**Volume per atom, band gap on the k-point mesh and formation energy for a set of crystals that contain potassium**

Here we list volume per atom, band gap on the k-point mesh and formation energy for 9 crystals that contain potassium. The calculations used PBE+U and were run in VASP. Zero stands for any gap under 0.1 eV.

```
crystal     structure  volume per atom (Å³)  gap on the k-point mesh (eV)  formation energy (eV/atom)
KAlCoF6          Imma                  14.5                          3.42                       -3.23
CsK2V2F9     P6_3/mmc                  17.8                          2.27                       -3.17
K6TiMn2F18      P-3m1                  18.0                          3.23                       -3.07
KInNiF6          Imma                  17.4                          3.75                       -2.73
CsK2V8O17          Cm                  13.4                          0.78                       -2.45
K2NaCr8O17         Cm                  12.5                          0.00                       -2.03
KMn4SbO7       Cmc2_1                  14.1                          0.61                       -1.99
K2Co2Ge2O7       Ama2                  15.4                          2.33                       -1.90
KNi4O5F          Cmmm                  11.6                          0.00                       -1.03
```

In most cases, the band gap on the k-point mesh is larger where the volume per atom is larger. This is a tendency, not a rule. Compare CsK2V2F9 and KAlCoF6. CsK2V2F9 has the larger volume per atom, 17.8 Å³ against 14.5 Å³. But its band gap on the k-point mesh is smaller, 2.27 eV against 3.42 eV. Among these crystals, the volume per atom of K6TiMn2F18 is largest, at 18.0 Å³. The volume per atom of KNi4O5F is smallest, at 11.6 Å³. 5 crystals in the table contain oxygen. Their mean volume per atom is 13.4 Å³, against 16.9 Å³ for the rest. Whether a crystal can be made is not shown by these calculations. Some entries are known only in theory.